Below are the maximum zone-centre phonon frequency without LO shift, lattice parameter a and minimum optical phonon frequency of 13 crystals of space group Pm-3n, as calculated using PET-OMAD-S in UPET. The mean atomic mass is derived from the formula, not from the calculations.

| crystal | max. phonon at Γ, no LO shift (cm⁻¹) | a (Å) | min. optical phonon at Γ (cm⁻¹) | mean atomic mass (u) |
|---|---|---|---|---|
| Ta3Sb | 219 | 5.239 | 90 | 166.15 |
| W3Si | 323 | 4.902 | 107 | 144.90 |
| Cr3Si | 419 | 4.465 | 216 | 46.02 |
| V3Sb | 276 | 4.871 | 115 | 68.65 |
| V3Pt | 297 | 4.753 | 111 | 86.98 |
| Nb3Ir | 276 | 5.114 | 107 | 117.73 |
| Re3Sn | 218 | 5.015 | 29 | 169.34 |
| Zr3Au | 225 | 5.445 | 89 | 117.66 |
| Mo3Si | 340 | 4.860 | 149 | 78.98 |
| GaRe3 | 236 | 4.862 | 62 | 157.09 |
| V3Pb | 230 | 4.959 | 54 | 90.01 |
| V3Au | 253 | 4.805 | 86 | 87.45 |
| Al3Pt | 523 | 4.941 | 96 | 69.01 |

At the top of the range for minimum optical phonon frequency is Cr3Si, with 216 cm⁻¹. At the bottom is Re3Sn, with 29 cm⁻¹. Crystals whose minimum optical phonon frequency is higher mostly show a higher maximum zone-centre phonon frequency without LO shift as well. V3Sb and Al3Pt are an exception: the minimum optical phonon frequency of V3Sb is higher (115 cm⁻¹ against 96 cm⁻¹), but its maximum zone-centre phonon frequency without LO shift of 276 cm⁻¹ is lower than that of Al3Pt (523 cm⁻¹). For the 3 entries that contain silicon, the mean minimum optical phonon frequency is 157 cm⁻¹. The remaining entries have a mean of 84 cm⁻¹. Going down the group, with only one element changing, the minimum optical phonon frequency falls at each step: Cr3Si 216 cm⁻¹, Mo3Si 149 cm⁻¹, W3Si 107 cm⁻¹.